**Calculated surface energy, band gap and electron affinity of films that contain germanium**

The table below lists the surface energy, band gap and electron affinity of 8 films that contain germanium, all calculated with LDA in GPAW.

| crystal | crystal structure | film | surface energy (J/m²) | band gap (eV) | electron affinity (eV) |
|---|---|---|---|---|---|
| MgGeO3(11-20) | R-3 | 7.4 Å | 1.752 | 2.71 | 4.634 |
| GeO2(0001) | P3_221 | 5.6 Å | 2.014 | 2.12 | 6.143 |
| HfGeO4(100) | Cmmm | 12.9 Å | 1.205 | 1.25 | 6.925 |
| BeGeAs2(11-20) | R3m | 3.8 Å | 0.776 | 0.86 | 4.658 |
| Ge2SnTe2Se(11-20) | P3m1 | 4.1 Å | 0.366 | 0.60 | 4.182 |
| Ge5Te4S(010) | Cm | 8.1 Å | 0.411 | 0.55 | 4.299 |
| Ga2GeTe(11-20) | R3m | 8.3 Å | 0.604 | 0.51 | 4.337 |
| Si2GeC(100) | Pmn2_1 | 10.1 Å | 1.181 | 0.28 | 4.780 |

There is a rough trend that the electron affinity is larger where the surface energy is higher. The trend breaks for MgGeO3(11-20) and Si2GeC(100). MgGeO3(11-20) has a surface energy of 1.752 J/m² and Si2GeC(100) one of 1.181 J/m², yet the electron affinity is 4.634 eV for MgGeO3(11-20) and 4.780 eV for Si2GeC(100), so smaller for MgGeO3(11-20). In terms of electron affinity, Ge2SnTe2Se(11-20) sits at the low end with 4.182 eV and HfGeO4(100) at the high end with 6.925 eV.